A look at density, formation energy and mean nearest-neighbour distance in crystals of space group I4/mcm

For 9 crystals of space group I4/mcm, the density, formation energy and mean nearest-neighbour distance listed here come from calculations with PET-MAD-S 1.6, carried out in UPET. The mean atomic mass shown alongside follows from the formula alone and is not a calculated result.

| crystal | density (g/cm³) | mean atomic mass (u) | formation energy (eV/atom) | mean nearest-neighbour distance (Å) |
|---|---|---|---|---|
| RuSn2 | 9.60 | 113 | -0.09 | 2.785 |
| Zr2Rh | 7.93 | 95 | -0.60 | 2.809 |
| GaTlSe2 | 6.73 | 108 | -0.69 | 2.637 |
| AlPt3 | 17.16 | 153 | -0.73 | 2.646 |
| NbV4Si3 | 5.80 | 48 | -0.55 | 2.457 |
| AlTlF4 | 6.22 | 51 | -3.28 | 1.980 |
| InTe | 6.07 | 121 | -0.40 | 3.033 |
| KBrF4 | 3.09 | 32 | -1.80 | 2.053 |
| Al5Rh | 4.02 | 40 | -0.48 | 2.556 |

As a rule, crystals with a higher formation energy here also have a larger mean nearest-neighbour distance, though the pattern is not without exceptions. The trend does not always hold. NbV4Si3 has a higher formation energy than AlPt3 (-0.55 eV/atom against -0.73 eV/atom), yet its mean nearest-neighbour distance is smaller: 2.457 Å compared with 2.646 Å. The formation energy spans a range from -3.28 eV/atom for AlTlF4 up to -0.09 eV/atom for RuSn2.